Listed below are the maximum gap near the Fermi level and distance to the site's neighbours of 11 point defects in crystals that contain sulfur, as calculated in VASP with PBEsol.

```json
[
  {"crystal": "ZnS", "crystal structure": "wurtzite", "defect": "5.56% Sb", "max. gap near the Fermi level (eV)": 1.391, "mean distance to neighbours (Å)": 2.69},
  {"crystal": "BaS", "crystal structure": "rock salt", "defect": "12.5% La", "max. gap near the Fermi level (eV)": 1.737, "mean distance to neighbours (Å)": 2.97},
  {"crystal": "Cd3SeS2", "crystal structure": "P3m1", "defect": "16.7% Cl", "max. gap near the Fermi level (eV)": 0.640, "mean distance to neighbours (Å)": 2.75},
  {"crystal": "CsLaS2", "crystal structure": "R-3m", "defect": "As-doped, cell of 28 atoms", "max. gap near the Fermi level (eV)": 1.475, "mean distance to neighbours (Å)": 3.02},
  {"crystal": "CaPbS2", "crystal structure": "R-3m", "defect": "As-doped, cell of 28 atoms", "max. gap near the Fermi level (eV)": 1.457, "mean distance to neighbours (Å)": 2.91},
  {"crystal": "AgGaS2", "crystal structure": "I-42d", "defect": "25% Cd", "max. gap near the Fermi level (eV)": 0.652, "mean distance to neighbours (Å)": 2.55},
  {"crystal": "K2S", "crystal structure": "antifluorite", "defect": "Cl-doped, cell of 24 atoms", "max. gap near the Fermi level (eV)": 1.988, "mean distance to neighbours (Å)": 3.35},
  {"crystal": "Zn2SeS", "crystal structure": "P-4m2", "defect": "In-doped, cell of 32 atoms", "max. gap near the Fermi level (eV)": 1.215, "mean distance to neighbours (Å)": 2.59},
  {"crystal": "BaZrS3", "crystal structure": "Pnma", "defect": "25% Bi", "max. gap near the Fermi level (eV)": 0.815, "mean distance to neighbours (Å)": 2.68},
  {"crystal": "Cd2SeS", "crystal structure": "R3m", "defect": "25% As, −3% biaxial strain in the (0001) plane", "max. gap near the Fermi level (eV)": 0.290, "mean distance to neighbours (Å)": 2.54},
  {"crystal": "LiTaS2", "crystal structure": "P6_3/mmc", "defect": "Na-doped, cell of 32 atoms", "max. gap near the Fermi level (eV)": 0.676, "mean distance to neighbours (Å)": 2.63}
]
```

The maximum gap near the Fermi level ranges from 0.290 eV for Cd2SeS with 25% As to 1.988 eV for Cl-doped K2S. As a general tendency, rather than a rule, the crystals with a larger distance to the site's neighbours are also those with a larger maximum gap near the Fermi level. Cd3SeS2 with 16.7% Cl departs from this tendency: its distance to the site's neighbours is larger than that of In-doped Zn2SeS (2.75 Å against 2.59 Å), yet its maximum gap near the Fermi level is smaller (0.640 eV against 1.215 eV). The 3 crystals that contain selenium have a mean maximum gap near the Fermi level of 0.715 eV, against 1.274 eV for the remaining crystals.